Calculations with PBEsol in the unnamed code yielded the gap between filled and empty levels, distance to the site's neighbours, substitution energy and maximum atomic spin moment of 11 vanadium-doped crystals that contain oxygen, which are listed below.

| crystal | crystal structure | defect | gap between filled and empty levels (eV) | mean distance to neighbours (Å) | substitution energy (eV) | max. spin moment of an atom (μB) |
|---|---|---|---|---|---|---|
| GeO2 | P3_121 | V-doped, cell of 27 atoms | 0.02 | 1.7747 | -1.420 | 0.7 |
| TiSnO4 | Cmmm | V-doped, cell of 24 atoms | 0.23 | 1.9450 | 2.447 | 0.7 |
| Zr2HfTiO8 | I-42m | V-doped, cell of 60 atoms | 0.65 | 2.0910 | 5.002 | 0.9 |
| SrTiGeO5 | P2_1/c | V-doped, cell of 32 atoms | 0.00 | 1.7516 | -1.616 | 0.4 |
| Ba2ZrTiO6 | Pmm2 | V-doped, cell of 40 atoms | 0.16 | 1.9416 | 2.454 | 0.7 |
| GeSn3O8 | C2/m | V-doped, cell of 48 atoms | 0.00 | 1.9387 | -1.746 | 0.7 |
| SrSnO3 | Imma | V-doped, cell of 30 atoms | 0.04 | 1.9531 | -1.821 | 0.8 |
| MgZnSi2O6 | R3 | V-doped, cell of 40 atoms | 0.26 | 1.9112 | 1.747 | 0.8 |
| CaTiGeO5 | C2/c | V-doped, cell of 32 atoms | 0.33 | 1.9354 | 2.316 | 0.8 |
| Ti4Bi2O11 | C2/m | V-doped, cell of 34 atoms | 0.32 | 1.9445 | 2.251 | 0.6 |
| BaSrZrTiO6 | P4_2/m | V-doped, cell of 40 atoms | 0.13 | 1.9589 | 3.091 | 0.7 |

There is a tendency for the gap between filled and empty levels to increase along with the substitution energy: crystals with a higher substitution energy mostly have a larger gap between filled and empty levels. An exception is V-doped BaSrZrTiO6: its substitution energy (3.091 eV) is higher than that of V-doped Ti4Bi2O11 (2.251 eV), yet its gap between filled and empty levels (0.13 eV) is smaller than that of V-doped Ti4Bi2O11 (0.32 eV). The 3 crystals that contain zirconium have a mean substitution energy of 3.516 eV, compared with 0.270 eV for the remainder.

The defects considered are in the neutral charge state. Their energies are given for atoms exchanged with the pure elements.